For this screening we calculated the band gaps of 9 crystals that contain silver using AM05 as implemented in VASP, and the results are collected in the table. The geometries used here come from an earlier relaxation with r2SCAN. The mean atomic mass listed for each crystal is fixed by its formula and is not an outcome of the calculations.

| crystal | structure | band gap (eV) | mean atomic mass (u) |
|---|---|---|---|
| Ag3AsO3 | R3c | 1.77 | 63.8 |
| Na3AgGe2S6 | P1 | 1.57 | 42.9 |
| K2AgSbBr6 | Fm-3m | 0.70 | 78.7 |
| MgAg2SnS4 | I-42m | 0.60 | 60.9 |
| AgP2 | P2_1/c | 0.59 | 56.6 |
| Ag2SiTe3 | Cmc2_1 | 0.45 | 104.4 |
| CsRbAg2F6 | I422 | 0.00 | 54.8 |
| YMgAg | P-62m | 0.00 | 73.7 |
| Cd2Ag3BiO6 | C2/m | 0.00 | 71.1 |

There is no clear link between the mean atomic mass and the band gap in these results.